This table shows the density, refractive index, minimum direct gap and minimum optical phonon frequency of 9 crystals that contain oxygen. None of the values is measured: all were calculated in the unnamed code with r2SCAN.

\begin{tabular}{lrrrrr}
\hline
crystal & structure & density (g/cm³) & long-wavelength refractive index & minimum direct gap (eV) & min. optical phonon at Γ (cm⁻¹) \\
\hline
MgAl2O4 & spinel & 3.58 & 1.704 & 6.21 & 265.8 \\
Ba2LaSbO6 & Fm-3m & 6.44 & 1.999 & 4.94 & -110.2 \\
YScAl2O6 & Imm2 & 4.81 & 2.012 & 4.36 & -70.6 \\
Ga2CdO4 & spinel & 6.57 & 2.027 & 2.45 & 133.9 \\
TiSi3O8 & C2/m & 4.28 & 2.049 & 2.21 & 144.0 \\
YAuO2 & P6\_3/mmc & 8.00 & 2.262 & 3.07 & 26.3 \\
TeSO6 & R-3 & 5.60 & 2.280 & 2.06 & 256.5 \\
ZrSn2Pb3O9 & Pmm2 & 8.64 & 2.333 & 2.73 & -71.4 \\
HfTiO4 & P4/mmm & 8.02 & 2.624 & 1.76 & -318.3 \\
\hline
\end{tabular}

The density ranges from 3.58 g/cm³ for MgAl2O4 to 8.64 g/cm³ for ZrSn2Pb3O9. Crystals with a higher refractive index tend to have a higher density as well. TiSi3O8 and Ba2LaSbO6 are one example that goes against this tendency. TiSi3O8 has the higher refractive index (2.049 against 1.999), but its density is lower: 4.28 g/cm³ against 6.44 g/cm³. The refractive index is almost the same for Ga2CdO4 and TiSi3O8, at 2.027 and 2.049. Their densities, 6.57 g/cm³ and 4.28 g/cm³, differ clearly. The table gives the phonon frequencies of the structure. Negative values here are imaginary frequencies, which indicate that the structure is not stable in this arrangement.